Below are 7 crystals that contain indium. The density of states near the Fermi level and c-axis product of resistivity and mean free path in the table come from PBEsol calculations run in the unnamed plane-wave code.

```
crystal   structure  DOS within 0.2 eV of the Fermi level (states/eV per atom)  c-axis product of resistivity and mean free path (×10⁻¹⁶ Ω m²)
Hf2InC          R3m                                                        0.2                                                           146.8
In2Ni3Au     P6/mmm                                                        0.8                                                             7.7
In2Ni3Sb     P6/mmm                                                        0.7                                                             7.6
BaMgIn3       I-4m2                                                        0.3                                                            36.3
InAgAuSn       P3m1                                                        0.3                                                            14.4
In2AuSn       P-6m2                                                        0.4                                                             8.9
InCu2Au        P3m1                                                        0.3                                                            11.5
```

The density of states near the Fermi level and the c-axis product of resistivity and mean free path tend to move in opposite directions in this table. In2Ni3Au and In2Ni3Sb go against this: the density of states near the Fermi level of In2Ni3Au is higher (0.8 states/eV per atom against 0.7 states/eV per atom), yet its c-axis product of resistivity and mean free path is larger (7.7 ×10⁻¹⁶ Ω m² against 7.6 ×10⁻¹⁶ Ω m²).

For the 4 crystals that contain gold, the mean c-axis product of resistivity and mean free path comes to 10.6 ×10⁻¹⁶ Ω m², compared with 63.6 ×10⁻¹⁶ Ω m² for all other entries. The extremes of the c-axis product of resistivity and mean free path are Hf2InC at 146.8 ×10⁻¹⁶ Ω m² and In2Ni3Sb at 7.6 ×10⁻¹⁶ Ω m².